The table below lists the Young's modulus, density and Debye temperature of 10 crystals that contain nickel, as calculated with SevenNet-0 in SevenNet.

| crystal | structure | Young's modulus (GPa) | density (g/cm³) | elastic Debye temperature (K) |
|---|---|---|---|---|
| NiCuIr2 | P-6m2 | 171.09 | 16.11 | 280.2 |
| FeNiPtIr | P2/m | 156.43 | 15.72 | 268.7 |
| MnFe2Ni2Pt3 | Cmmm | 112.04 | 14.02 | 252.3 |
| NiCu2Ir | Cm | 146.41 | 12.69 | 297.8 |
| CoNi2Pt | Pmm2 | 190.55 | 12.68 | 342.6 |
| Fe3CoNi2 | P4/mmm | 137.19 | 8.44 | 367.3 |
| Fe3Ni2 | C2/m | 133.44 | 8.34 | 364.1 |
| HfCo2NiSi4 | Pm | 113.28 | 7.31 | 336.7 |
| AlCoNi | P3m1 | 154.69 | 6.79 | 428.2 |
| Ti2MnNi3O8 | R-3m | 143.08 | 4.92 | 495.7 |

Of the crystals listed, NiCuIr2 has the highest density (16.11 g/cm³), while Ti2MnNi3O8 has the lowest density (4.92 g/cm³). A tendency can be seen in the table: where the density is higher, the Debye temperature is usually lower. The trend does not hold for NiCuIr2 and MnFe2Ni2Pt3: although NiCuIr2 has the higher density of the two (16.11 g/cm³ against 14.02 g/cm³), its Debye temperature of 280.2 K is higher than the 252.3 K of MnFe2Ni2Pt3. The table may be divided into the 3 crystals that contain iridium and the others. The mean density is 14.84 g/cm³ in the first group and 8.93 g/cm³ in the second.